The table below lists lattice parameter c and volume per atom for 11 crystals of space group C2/c. All values were calculated with optB88-vdW in SIESTA.

```
crystal   c (Å)  volume per atom (Å³)
RhRu2    5.1204                13.965
IrRu2    5.1334                14.097
LaNbO4   5.2420                14.131
MgSiO3   5.3757                11.015
SbO2     5.4507                13.279
MgGeO3   5.5803                12.291
MgTiO3   5.7205                12.693
SbS2     6.6214                24.430
TiGa2O5  7.0294                10.548
BaN2     7.2961                18.479
SbSe2    7.5812                28.923
```

In this set, the lattice parameter c doesn't follow the volume per atom in any clear direction. The volume per atom ranges from 10.548 Å³ for TiGa2O5 to 28.923 Å³ for SbSe2. 3 crystals in the table contain antimony. Their mean volume per atom is 22.211 Å³, against 13.402 Å³ for the others.